Point defects in crystals that contain platinum and their defect formation energy and gap between filled and empty levels

Set out below are the defect formation energy and gap between filled and empty levels of 6 point defects in crystals that contain platinum. Every value was calculated with Quantum ESPRESSO, using rev-vdW-DF2.

```
crystal     crystal structure                                               defect  defect formation energy (eV)  gap between filled and empty levels (eV)
PtSn2Se2S4              P-3m1                         Pt vacancy, cell of 35 atoms                           3.7                                      0.10
PtSnS4                   P3m1                    Ar interstitial, cell of 25 atoms                           2.3                                      0.24
PtSn2Se5S                P3m1     S-on-Sn antisite (site 2 of 2), cell of 36 atoms                           1.9                                      0.00
HfPtSe2S2                  Pm  S vacancy (next to 1 Hf and 2 Pt), cell of 23 atoms                           1.8                                      0.00
PtSnSe2S2                P3m1    Sn-on-S antisite (next to 3 Sn), cell of 24 atoms                           1.7                                      0.00
PdPtSe2S2              P2_1/c                  Se-on-Pd antisite, cell of 24 atoms                           1.6                                      0.21
```

The extremes of defect formation energy are found in the Pt vacancy in PtSn2Se2S4 (3.7 eV) and the Se-on-Pd antisite in PdPtSe2S2 (1.6 eV). The gap between filled and empty levels does not appear to follow the defect formation energy in any consistent way here. All defects considered are neutral. Their energies are taken with respect to exchange of atoms with the pure elements.